**Table of density of states near the Fermi level, mean nearest-neighbour distance and Fermi velocity for crystals of two elements**

The table below gives density of states near the Fermi level, mean nearest-neighbour distance and Fermi velocity for 16 crystals of two elements, all calculated with PBEsol using GPAW 26.7.0.

| crystal | DOS within 0.2 eV of the Fermi level (states/eV per atom) | mean nearest-neighbour distance (Å) | mean Fermi velocity (×10⁵ m/s) |
|---|---|---|---|
| MgSi2 (R-3m) | 0.3 | 2.54 | 7.909 |
| Mn2Al (I4/mmm) | 0.8 | 2.40 | 2.264 |
| ZnAl (R-3m) | 0.3 | 2.73 | 14.242 |
| NaAs (zinc blende) | 2.1 | 2.80 | 2.610 |
| SiC (WC type) | 0.3 | 2.08 | 10.746 |
| PdGe (I-4m2) | 0.5 | 2.55 | 6.507 |
| FeCo (P4/nmm) | 0.8 | 2.43 | 3.718 |
| SnS (P4_2/mmc) | 0.5 | 2.66 | 5.105 |
| AlIn (zinc blende) | 0.7 | 2.70 | 7.946 |
| PbSb (WC type) | 0.5 | 3.34 | 11.308 |
| AgMo (WC type) | 0.7 | 2.74 | 5.924 |
| TiV (WC type) | 1.8 | 2.75 | 2.461 |
| InSn (P3m1) | 0.5 | 3.26 | 9.760 |
| GaP (P4/mmm) | 0.5 | 2.74 | 11.738 |
| CuSe (P4_2/mmc) | 0.3 | 2.39 | 7.569 |
| PdSe (rock salt) | 0.6 | 2.60 | 9.450 |

Crystals with a higher density of states near the Fermi level mostly have a lower Fermi velocity, though not in every case. AlIn does not fit the trend. Compared with SnS, its density of states near the Fermi level is higher (0.7 states/eV per atom against 0.5 states/eV per atom), while its Fermi velocity is higher (7.946 ×10⁵ m/s against 5.105 ×10⁵ m/s).

I also found PbSb and MgSi2 going against it. With 0.5 states/eV per atom against 0.3 states/eV per atom, PbSb has a higher density of states near the Fermi level than MgSi2, while its Fermi velocity of 11.308 ×10⁵ m/s is higher than that of MgSi2, which is 7.909 ×10⁵ m/s. Fermi velocity ranges from 2.264 ×10⁵ m/s for Mn2Al up to 14.242 ×10⁵ m/s for ZnAl.